C-axis product of resistivity and mean free path and maximum zone-centre phonon frequency without LO shift of crystals of space group P4/mmm

Each row is one of 10 crystals of space group P4/mmm. The columns give the c-axis product of resistivity and mean free path and maximum zone-centre phonon frequency without LO shift. These are calculated values (PBEsol, the unnamed code).

```
crystal  c-axis product of resistivity and mean free path (×10⁻¹⁶ Ω m²)  max. phonon at Γ, no LO shift (cm⁻¹)
NbCo2Cu                                                            19.1                                247.24
TiTaCu2                                                            13.2                                222.44
Ta2IrW                                                             11.0                                188.20
InAg2Ge                                                            10.8                                148.72
Al2CoRu                                                            10.5                                386.32
TiTaAl2                                                            10.2                                311.35
TiAl2W                                                              9.8                                313.70
TaAl2W                                                              9.2                                326.66
In5Ag                                                               8.5                                116.19
Co2RuMo                                                             6.7                                238.22
```

Maximum zone-centre phonon frequency without LO shift and c-axis product of resistivity and mean free path seem unrelated in this set of crystals. Neither follows the other in a clear way. Al2CoRu has the highest maximum zone-centre phonon frequency without LO shift in the table, with 386.32 cm⁻¹. In5Ag has the lowest maximum zone-centre phonon frequency without LO shift, with 116.19 cm⁻¹. Split the table into two groups. The 4 crystals that contain aluminium have a mean maximum zone-centre phonon frequency without LO shift of 334.51 cm⁻¹. The rest have a mean of 193.50 cm⁻¹.